### Table of density and volume per atom for crystals that contain copper

I calculated the density and volume per atom of 10 crystals that contain copper with BLYP in SIESTA 5.4.2, and the table below lists the results. I took the mean atomic mass from the formula, not from the calculations.

| crystal | density (g/cm³) | mean atomic mass (u) | volume per atom (Å³) |
|---|---|---|---|
| PdCu3N (Pm-3m) | 8.4 | 62 | 12.36 |
| Cu3RhN (Pm-3m) | 8.4 | 62 | 12.13 |
| NiCu (P4/mmm) | 8.6 | 61 | 11.79 |
| Cu2O (Pn-3m) | 5.7 | 48 | 13.84 |
| GaInCu2O4 (Pnnm) | 5.8 | 47 | 13.52 |
| GaInCu2O4 (P-3m1) | 5.8 | 47 | 13.53 |
| AlGa2In3Cu6O12 (P-31m) | 5.6 | 45 | 13.30 |
| CaMgCuS3 (P-62m) | 2.8 | 37 | 22.36 |
| AlInCu2F8 (Immm) | 4.1 | 35 | 14.19 |
| V2CuO6 (C2/m) | 3.6 | 29 | 13.42 |

Of all rows, CaMgCuS3 shows the largest volume per atom, at 22.36 Å³. The smallest volume per atom belongs to NiCu, at 11.79 Å³. On the whole the density falls as the volume per atom rises, with some exceptions. Cu2O and V2CuO6 do not fit the trend: volume per atom 13.84 Å³ against 13.42 Å³, yet density 5.7 g/cm³ against 3.6 g/cm³, so the density of Cu2O is higher. Although Cu2O takes more room per atom than V2CuO6, it comes out denser, because its atoms average 48 u while those of V2CuO6 average 29 u. There is one more case of this kind. Although the volume per atom of GaInCu2O4 (P-3m1) (13.53 Å³) is larger than that of AlGa2In3Cu6O12 (13.30 Å³), the density of GaInCu2O4 (P-3m1) is higher, 5.8 g/cm³ compared with 5.6 g/cm³ for AlGa2In3Cu6O12.